Calculations with PET-MAD-S 1.6 in UPET 0.3.1 gave the change in volume per atom and distance to the site's neighbours shown here. The table contains 13 point defects in crystals that contain aluminium.

\begin{tabular}{lrrrr}
\hline
crystal & crystal structure & defect & change in volume (\%) & mean distance to neighbours (Å) \\
\hline
AlAg & WC type & 5.56\% Pd & -0.74 & 2.8164 \\
AlGa2As2N & Pm & Zn-doped, cell of 24 atoms & -0.59 & 2.3379 \\
Al7GaSb4As4 & Cm & 14.3\% Cd & 1.61 & 2.7059 \\
ScAl2GaS6 & R3 & Pb-doped, cell of 30 atoms & 10.94 & 3.0570 \\
MgZnAl4O8 & F-43m & F-doped, cell of 28 atoms & 1.27 & 2.0538 \\
VAlC2 & P3m1 & Mo-doped, cell of 32 atoms & 0.73 & 2.0485 \\
AlGa4In2Sb7 & R3m & 4.76\% Se & -0.52 & 2.6878 \\
AlGaInAsP2 & Cm & Ge-doped, cell of 36 atoms & 0.82 & 2.4315 \\
Al2GaP3 & Imm2 & Si-doped, −2\% biaxial strain in the (100) plane, cell of 30 atoms & -0.40 & 2.2643 \\
ZnAlPt6 & P4/mmm & Ga-doped, cell of 32 atoms & 0.10 & 2.7562 \\
Ti2Al9Ni2Cu2 & P3m1 & 25\% Co & -0.10 & 2.6063 \\
Al7Pt3 & Im-3m & 7.14\% Ge & -0.23 & 2.5974 \\
ZrAl3 & I4/mmm & 8.33\% Ga & -0.31 & 2.9282 \\
\hline
\end{tabular}

The change in volume per atom and the distance to the site's neighbours show no clear relation in this table.